For 14 films that contain iron, the table gives the density of states near the Fermi level, work function and net spin moment per atom as calculated with WC in SIESTA. The structures come from a prior relaxation with PBEsol.

| crystal | crystal structure | film | DOS within 0.2 eV of the Fermi level (states/eV per atom) | work function (eV) | net moment per atom (μB) |
|---|---|---|---|---|---|
| Fe5Co4Ni(110) | P4/mmm | 7.9 Å | 0.69 | 4.658 | 2.16 |
| Fe2O3(0001) | R-3c | 6.6 Å | 0.72 | 3.822 | 0.93 |
| Mn2Fe2Co(100) | C2/m | 11.5 Å | 1.18 | 3.734 | 2.07 |
| Fe5CoNi4(110) | P2/m | 8.5 Å | 0.94 | 4.173 | 1.79 |
| V2FeRu(110) | P4/mmm | 8.3 Å | 1.08 | 4.452 | 0.12 |
| Fe2PdPt(110) | Pmmm | 4.3 Å | 0.84 | 4.868 | 1.75 |
| FePt(110) | P4/mmm | 5.7 Å | 0.96 | 4.940 | 1.75 |
| FeNi2(110) | I4/mmm | 5.2 Å | 1.18 | 4.623 | 1.42 |
| Fe2MoB4(001) | Immm | 18.8 Å | 0.49 | 4.302 | 0.29 |
| Fe3Si(110) | Fm-3m | 7.8 Å | 0.86 | 4.653 | 1.50 |
| Fe2CoPt(001) | Cmcm | 4.1 Å | 0.79 | 4.752 | 2.08 |
| Fe3Sn(0001) | P6_3/mmc | 8.5 Å | 0.81 | 4.420 | 1.75 |
| Fe3Pt(111) | Cu3Au type | 8.5 Å | 1.14 | 4.752 | 2.18 |
| Fe2NiPt(110) | Pmmm | 8.5 Å | 0.84 | 5.006 | 1.69 |

Across the table, the work function does not follow the net spin moment per atom in any clear way.